Below are 9 crystals with the rock-salt structure that contain tellurium. Their lattice parameters a were computed at the revTPSS level with VASP. Note on the mass column: it comes from the formula alone, not from the calculations.

| crystal | mean atomic mass (u) | a (Å) |
|---|---|---|
| GeTe | 100 | 5.94 |
| AsTe | 101 | 5.87 |
| ZrTe | 109 | 5.82 |
| CdTe | 120 | 6.04 |
| SnTe | 123 | 6.32 |
| SbTe | 125 | 6.26 |
| LuTe | 151 | 5.98 |
| PbTe | 167 | 6.49 |
| BiTe | 168 | 6.43 |

The mean atomic mass and the lattice parameter a go roughly hand in hand here. A higher mean atomic mass generally comes with a larger lattice parameter a. An exception to the trend: ZrTe has a higher mean atomic mass than GeTe (109 u against 100 u), but a smaller lattice parameter a (5.82 Å against 5.94 Å). We find the same kind of exception for LuTe and SnTe. Here LuTe has the higher mean atomic mass, 151 u compared with 123 u. Its lattice parameter a should then follow the tendency. Instead, the lattice parameter a of LuTe is smaller, at 5.98 Å compared with 6.32 Å for SnTe. For PbTe the lattice parameter a is 6.49 Å, the largest value in the table. For ZrTe it is 5.82 Å, the smallest value. Look at GeTe 5.94 Å, SnTe 6.32 Å, PbTe 6.49 Å. The crystals differ only in one element, which descends its group. The lattice parameter a increases throughout.